## Crystals of three elements and their density and volume per atom

This table collects calculated density and volume per atom for 8 crystals of three elements, obtained with PET-OMat-S+D3(BJ) as implemented in UPET. The column of mean atomic mass derives from the chemical formula rather than from the calculations.

```
crystal   structure  mean atomic mass (u)  density (g/cm³)  volume per atom (Å³)
Ga3As2P      P6_3mc                  65.0            4.906                  22.0
Zn2SeS       Pmn2_1                  60.4            4.773                  21.0
CaZn3O4       I-42m                  37.5            4.710                  13.2
GaIn3S4          Pm                  67.8            4.522                  24.9
Al2SiO5         P-1                  20.3            3.625                   9.3
AlGa2P3          Cc                  43.2            3.553                  20.2
B2PN           Amm2                  16.7            2.294                  12.1
PHF2     P2_12_12_1                  17.5            2.256                  12.9
```

At 4.906 g/cm³, the density of Ga3As2P is the highest in the table, while PHF2 has the lowest, 2.256 g/cm³. On the whole, the mean atomic mass follows the density, with a higher density usually accompanied by a higher mean atomic mass.

Compared with GaIn3S4, Zn2SeS has the higher density (4.773 g/cm³ against 4.522 g/cm³), but its mean atomic mass, 60.4 u, is lower than the 67.8 u of GaIn3S4. Although its atoms are heavier, GaIn3S4 is the less dense of the two because they take up more room, 24.9 Å³ per atom against 21.0 Å³ for Zn2SeS.